Worked example: density of states near the Fermi level, substitution energy and distance to the site's neighbours of gallium-doped crystals that contain aluminium

The following table contains calculated values of density of states near the Fermi level, substitution energy and distance to the site's neighbours for 7 gallium-doped crystals that contain aluminium. The calculations were carried out in the unnamed code with PBEsol.

```
crystal  crystal structure                      defect  DOS within 0.4 eV of the Fermi level (states/eV per atom)  substitution energy (eV)  mean distance to neighbours (Å)
AlPt3               I4/mcm  Ga-doped, cell of 32 atoms                                                       0.52                      0.97                             2.76
AlPd             CsCl type  Ga-doped, cell of 32 atoms                                                       0.34                      0.60                             2.65
Al5Mo                 R-3c  Ga-doped, cell of 48 atoms                                                       0.26                      0.23                             2.79
Mn3Al10           P6_3/mmc  Ga-doped, cell of 26 atoms                                                       0.52                      0.22                             2.80
MnAl                P4/mmm  Ga-doped, cell of 32 atoms                                                       0.59                      0.16                             2.63
NbAl2Ni              I-4m2  Ga-doped, cell of 36 atoms                                                       0.80                      0.03                             2.73
TiAl3           Cu3Au type  Ga-doped, cell of 64 atoms                                                       0.54                     -0.04                             2.79
```

The highest density of states near the Fermi level in the table is found for Ga-doped NbAl2Ni (0.80 states/eV per atom), and the lowest density of states near the Fermi level for Ga-doped Al5Mo (0.26 states/eV per atom). As a rule, crystals with a higher density of states near the Fermi level are seen to have a lower substitution energy, although there are exceptions. The trend does not hold everywhere. Compared with Ga-doped Al5Mo, Ga-doped AlPt3 has a higher density of states near the Fermi level (0.52 states/eV per atom against 0.26 states/eV per atom), but its substitution energy is higher (0.97 eV against 0.23 eV). Neutral defects are assumed, and the defect energies are calculated for atoms exchanged with the pure elements.